## Crystals of space group C2/m: longitudinal speed of sound and heat capacity at 300 K

For 14 crystals of space group C2/m we calculated the longitudinal speed of sound and heat capacity at 300 K with PBEsol, running VASP, and the results are summarised below.

```
crystal     longitudinal speed of sound (km/s)  isobaric heat capacity at 300 K (J/(K·mol of atoms))
NbP2                                      7.56                                                    21
Al2Cu3RhO6                                6.82                                                    18
ScGa2Cu3O6                                6.35                                                    20
NbAs2                                     5.96                                                    23
AlIn2Cu3O6                                5.95                                                    20
GaIn2Cu3O6                                5.64                                                    20
WAs2                                      5.14                                                    24
Mg3As2                                    5.09                                                    24
SrCaCd4P4                                 4.65                                                    24
BaSrMg4Sb4                                4.14                                                    24
BaMg2BiAs                                 3.86                                                    24
BaSrCd4As4                                3.83                                                    25
Na                                        3.46                                                    26
YTlTeS                                    3.34                                                    25
```

Of these crystals, NbP2 has the highest longitudinal speed of sound, at 7.56 km/s, whilst YTlTeS has the lowest longitudinal speed of sound, at 3.34 km/s. In most cases a crystal with a higher heat capacity at 300 K has a lower longitudinal speed of sound.

The tendency does not hold for NbP2 against ScGa2Cu3O6: the heat capacity at 300 K is higher for NbP2 (21 J/(K·mol of atoms) against 20 J/(K·mol of atoms)), whereas its longitudinal speed of sound is higher (7.56 km/s against 6.35 km/s). The mean longitudinal speed of sound is 3.94 km/s for the 3 crystals that contain barium and 5.45 km/s for the others.